Calculated values of band gap and effective electron mass across crystals that contain calcium

The data set covers 6 crystals that contain calcium. For each of them the band gap and effective electron mass were calculated in GPAW with PBE, and the results are listed in the table. The calculations start from crystal structures that had previously been relaxed with PBEsol.

```
crystal     structure  band gap (eV)  electron mass (mₑ)
CaCu2SnSe4      I-42m          0.352                 0.1
CaZnSe2          P3m1          1.394                 0.1
Ca2SbCl          P3m1          1.455                 0.4
CaBe2P2         P-3m1          0.716                 0.4
CaY2Se4        spinel          2.130                 0.5
CaLa2TiO6      P2_1/c          3.313                 1.8
```

The band gap is largest for CaLa2TiO6, with 3.313 eV, and smallest for CaCu2SnSe4, with 0.352 eV. Across the table, crystals with a larger band gap tend to have a larger effective electron mass as well, although the trend is not strict. An example that runs the other way is CaZnSe2, whose band gap of 1.394 eV is larger than the 0.716 eV of CaBe2P2, while its effective electron mass, 0.1 mₑ, is smaller than the 0.4 mₑ found for CaBe2P2. As is usual for PBE, the calculated band gaps tend to fall below the measured ones.